The table lists 13 films with (001) faces with their mean nearest-neighbour distance, surface energy and minimum direct gap. All values were calculated with r2SCAN in VASP.

```
crystal      crystal structure    film  mean nearest-neighbour distance (Å)  surface energy (J/m²)  minimum direct gap (eV)
BaCl2(001)                Pnma  14.0 Å                               3.0771                    0.3                     5.82
TlCl(001)            rock salt  12.7 Å                               2.9626                    0.1                     3.44
CaSe(001)            rock salt  14.7 Å                               2.9429                    0.4                     2.64
PbS(001)             rock salt  14.8 Å                               2.8364                    0.3                     1.09
InAs(001)                 Pa-3   3.8 Å                               2.5938                    0.3                     2.14
GaAs(001)                 Pa-3   3.5 Å                               2.3963                    0.3                     2.17
CdO(001)             rock salt  18.8 Å                               2.3589                    0.8                     1.45
PbF2(001)             P4_12_12  10.0 Å                               2.3184                    0.4                     4.51
MgO(001)             rock salt  10.5 Å                               2.0909                    1.1                     4.30
HfO2(001)                 Pbca  15.1 Å                               2.0524                    2.0                     3.93
ZrTiO4(001)               P2_1  15.3 Å                               1.9459                    2.6                     2.87
LaNbO4(001)             I4_1/a   5.9 Å                               1.9436                    0.8                     4.69
GeO2(001)             P4_12_12  12.6 Å                               1.7261                    1.7                     2.70
```

The minimum direct gap ranges from 1.09 eV for PbS(001) to 5.82 eV for BaCl2(001). The surface energy varies without a clear pattern when the crystals are compared by minimum direct gap.